### Formation energy and density of states near the Fermi level in a set of crystals that contain hafnium

For 10 crystals that contain hafnium, the formation energy and density of states near the Fermi level were calculated with r2SCAN, using VASP, and the results are collected in the following table.

```
crystal       structure  formation energy (eV/atom)  DOS within 0.2 eV of the Fermi level (states/eV per atom)
HfMo2       cubic Laves                      −0.173                                                      0.489
Hf2Ta3N5           Amm2                      −1.415                                                      0.462
Hf2TaNb2C5         C2/m                      −0.924                                                      0.306
HfAlNi            P-62m                      −0.684                                                      0.364
HfTaCu2           P-6m2                       0.309                                                      0.803
Hf4C3O             R-3m                      −1.599                                                      0.269
Hf2TiCN2          P-3m1                      −1.716                                                      0.330
ZrHfW2Mo2          Imm2                      −0.156                                                      0.447
ZrHfSn            P-62m                      −0.485                                                      0.472
HfTa2MoC4          Pmm2                      −0.645                                                      0.332
```

The density of states near the Fermi level ranges from 0.269 states/eV per atom for Hf4C3O to 0.803 states/eV per atom for HfTaCu2. As the formation energy increases, the density of states near the Fermi level mostly increases too. HfTa2MoC4 and Hf2Ta3N5 form an exception: with formation energy values of −0.645 eV/atom and −1.415 eV/atom, the density of states near the Fermi level of HfTa2MoC4 (0.332 states/eV per atom) is lower than that of Hf2Ta3N5 (0.462 states/eV per atom). Averaged over the 4 crystals that contain carbon, the density of states near the Fermi level is 0.309 states/eV per atom. For the remaining crystals the mean is 0.506 states/eV per atom.